## A comparison of formation energy and volume per atom among crystals of space group I4mm that contain germanium

Here we give the formation energy and volume per atom for 11 crystals of space group I4mm that contain germanium. These are calculated values, obtained with LDA in VASP. Mean atomic masses were not computed in this study but derived from the formulas.

```
crystal	formation energy (eV/atom)	mean atomic mass (u)	volume per atom (Å³)
Ge3Sn2TeSe4	-0.2571	89.9	24.098
Ti3NbGe2	-0.6414	63.6	15.546
SrRhGe3	-0.6540	81.7	19.400
HfTi3Ge2	-0.7010	77.9	16.113
Ge4SnTe2S3	-0.2203	76.1	22.765
ZrTi3Ge2	-0.7306	63.3	16.336
WSiGe	-0.2124	94.9	13.951
SrIrGe3	-0.6133	99.5	19.631
SrPdGe3	-0.6373	82.4	19.837
SrMg2InGe	-0.4498	64.7	24.119
MoSiGe	-0.3883	65.6	13.865
```

We see no consistent pattern linking volume per atom to formation energy among these crystals. The 3 crystals that contain titanium have a mean volume per atom of 15.998 Å³, compared with 19.708 Å³ for the rest. MoSiGe and SrMg2InGe mark the lower and upper limits of the volume per atom, with 13.865 Å³ and 24.119 Å³ respectively.